Volume per atom and density of crystals of two elements

Computed with PBEsol (VASP 6.6.1): volume per atom and density for 12 crystals of two elements. Mean atomic mass comes straight from the formula, not from the calculations.

| crystal | structure | volume per atom (Å³) | density (g/cm³) | mean atomic mass (u) |
|---|---|---|---|---|
| BeB2 | P6/mmm | 7.04 | 2.41 | 10.21 |
| SiO2 | P3_221 | 12.80 | 2.60 | 20.03 |
| K2Pd | P4/mmm | 35.76 | 2.86 | 61.54 |
| NiSi2 | fluorite | 13.05 | 4.87 | 38.29 |
| LaF2 | CdI2 type | 18.30 | 5.35 | 58.97 |
| VN | rock salt | 8.46 | 6.37 | 32.47 |
| SnSe2 | P6/mmm | 22.81 | 6.71 | 92.22 |
| TiNb | Cmmm | 16.92 | 6.91 | 70.39 |
| LaSb2 | Cmce | 29.57 | 7.16 | 127.48 |
| BiS | rock salt | 25.12 | 7.97 | 120.52 |
| HgTe | P4mm | 27.09 | 10.06 | 164.09 |
| PtC | CsCl type | 10.65 | 16.14 | 103.55 |

Where the density is higher, the mean atomic mass is mostly higher as well. One exception is VN. Its density is higher than that of K2Pd (6.37 g/cm³ vs 2.86 g/cm³), but its mean atomic mass is lower (32.47 u vs 61.54 u).

K2Pd is less dense than VN even though its atoms are heavier, because they take up more room: 35.76 Å³ per atom against 8.46 Å³. Density is mean atomic mass over volume per atom, so the larger volume outweighs the extra mass. PtC and LaSb2 also break the trend: PtC has the higher density (16.14 g/cm³ against 7.16 g/cm³), yet its mean atomic mass is lower (103.55 u against 127.48 u). More room per atom explains it: 29.57 Å³ for LaSb2 against 10.65 Å³ for PtC. As density is mean atomic mass divided by volume per atom, this outweighs the heavier atoms of LaSb2. PtC has the highest density (16.14 g/cm³), BeB2 the lowest (2.41 g/cm³).